### Crystals of space group I4mm: calculated Fermi velocity and lattice parameter a

Calculations with r2SCAN in the unnamed plane-wave code give the Fermi velocity and lattice parameter a listed below for 8 crystals of space group I4mm.

| crystal | mean Fermi velocity (×10⁵ m/s) | a (Å) |
|---|---|---|
| ZrHfCu | 4.0 | 3.19 |
| SnAs | 14.0 | 3.97 |
| InSnBi | 10.6 | 3.67 |
| SnP | 14.1 | 3.84 |
| SnSb | 13.2 | 4.23 |
| HfWSi | 4.5 | 3.33 |
| VWGe | 3.7 | 3.24 |
| TiAlIr | 2.6 | 2.94 |

Among these crystals, the Fermi velocity of SnP is the highest, at 14.1 ×10⁵ m/s. That of TiAlIr is the lowest, at 2.6 ×10⁵ m/s. The table shows a tendency for the Fermi velocity to be higher in crystals whose lattice parameter a is larger. The tendency does not hold for every pair. For SnSb, the lattice parameter a is larger than for SnP (4.23 Å and 3.84 Å), but the Fermi velocity is lower (13.2 ×10⁵ m/s and 14.1 ×10⁵ m/s). The series SnP 14.1 ×10⁵ m/s, SnAs 14.0 ×10⁵ m/s, SnSb 13.2 ×10⁵ m/s exchanges one element for the next heavier member of its group. At each step, the Fermi velocity becomes smaller.